The 9 elemental crystals in the table below were calculated with HSE06 in VASP 6.6.1, and for each we give the density of states near the Fermi level and Fermi velocity. Structural relaxation was carried out separately, with PBEsol, ahead of these calculations.

```
crystal  structure  DOS within 0.2 eV of the Fermi level (states/eV per atom)  mean Fermi velocity (×10⁵ m/s)
Pb             fcc                                                       0.41                          17.089
Sb             fcc                                                       0.60                          16.160
Pb             bcc                                                       0.52                          14.962
Pb             hcp                                                       0.47                          13.588
Cu             hcp                                                       0.24                          13.522
Pt            Cmcm                                                       1.06                           7.221
Mo             fcc                                                       0.92                           6.693
W              fcc                                                       1.06                           5.436
Ba             bcc                                                       0.98                           4.757
```

The Fermi velocity and the density of states near the Fermi level largely run against each other here: a higher Fermi velocity usually comes with a lower density of states near the Fermi level. One exception is given by Sb and Cu: the Fermi velocity is higher for Sb (16.160 ×10⁵ m/s) than for Cu (13.522 ×10⁵ m/s), while the density of states near the Fermi level is higher for Sb (0.60 states/eV per atom) than for Cu (0.24 states/eV per atom). Of the crystals listed, 3 contain lead. Their density of states near the Fermi level averages 0.47 states/eV per atom, against 0.81 states/eV per atom for the remaining ones.